# A table of density, phonon-limited resistivity at 300 K, c-axis Drude plasma energy and electron–phonon coupling constant for crystals of two elements

We calculated the density, phonon-limited resistivity at 300 K, c-axis Drude plasma energy and electron–phonon coupling constant of 8 crystals of two elements with PBEsol, using the unnamed code, and collected the results in the table below.

| crystal | density (g/cm³) | resistivity from phonons at 300 K (μΩ cm) | c-axis Drude plasma energy (eV) | electron–phonon coupling λ |
|---|---|---|---|---|
| Cu3Ge (I4/mmm) | 8.9 | 7 | 6.01 | 0.3 |
| Zr2Ni (I4/mcm) | 7.5 | 66 | 3.19 | 0.7 |
| MoGe2 (I4/mmm) | 9.0 | 31 | 3.08 | 0.2 |
| RhIr (R-3m) | 17.8 | 5 | 9.58 | 0.4 |
| AgAu5 (R32) | 17.8 | 3 | 7.95 | 0.2 |
| RhRu5 (R32) | 12.6 | 9 | 8.04 | 0.4 |
| Pt2Sn (I4/mmm) | 14.8 | 5 | 8.50 | 0.3 |
| RhW (P4/mmm) | 16.5 | 7 | 6.79 | 0.3 |

Ordering the crystals by rising density puts them roughly in order of rising c-axis Drude plasma energy too. AgAu5 and Pt2Sn are an exception. AgAu5 has a higher density than Pt2Sn (17.8 g/cm³ and 14.8 g/cm³), but a lower c-axis Drude plasma energy (7.95 eV and 8.50 eV).